I calculated the net spin moments per atom of 10 crystals of space group P-3m1 with PBE+U in VASP and list the results in the table below. The mean atomic mass is taken from the formula of each crystal and does not come from the computations.

\begin{tabular}{lrr}
\hline
crystal & mean atomic mass (u) & net moment per atom (μB) \\
\hline
Cs2Fe2Sb2O7 & 56.4 & 0.000 \\
K2Fe2Bi2O7 & 55.4 & 0.000 \\
KBa2V3O9 & 40.7 & 0.000 \\
Mn2CoF9 & 28.3 & 1.000 \\
GdNbV4 & 75.7 & 1.225 \\
RbCrW2O8 & 52.8 & 0.250 \\
Li6TiMn2F18 & 20.0 & 0.222 \\
K2Fe2Sb2O7 & 42.0 & 0.000 \\
NiCu2O2F & 39.5 & 0.165 \\
Rb2Fe2Sb2O7 & 49.1 & 0.000 \\
\hline
\end{tabular}

Among the crystals, 7 contain oxygen. Their mean net spin moment per atom is 0.059 μB, compared with 0.816 μB for the others. Sorting the crystals by net spin moment per atom reveals no clear pattern in the mean atomic mass.